Volume per atom and density of crystals that contain tantalum

The table lists the volume per atom and density of 12 crystals that contain tantalum, calculated with PBE in GPAW.

```
crystal     structure  volume per atom (Å³)  density (g/cm³)
TaVN2            Pmm2                   9.9            10.90
Ta4NbVC2N4       P3m1                  10.8            12.15
TaNb5N6          Pmm2                  10.9             9.28
LiTaO3            R-3                  11.6             6.76
HfTaC2          P-6m2                  11.8            13.44
HfTaVC2           R3m                  12.7            11.39
TaNbN2           P3m1                  13.2             9.53
TaSi2          P6_222                  14.7             8.93
Ta2VAl9          Fmmm                  15.6             5.80
Ta2Ga3Ag3       P-4m2                  17.1            10.85
Ta6AlSi          Pm-3                  17.2            13.73
TaNbBi2            Pc                  23.2            12.39
```

Knowing the volume per atom tells us little about the density here. Mean atomic mass divided by volume per atom gives the density. If the mass is in u and the volume in Å³, the result times 1.6605 is the density in g/cm³. We split the table: the 3 crystals that contain carbon average 12.33 g/cm³ in density, the others 9.80 g/cm³. With PBE, volumes usually turn out slightly larger than measured, so the densities fall slightly short.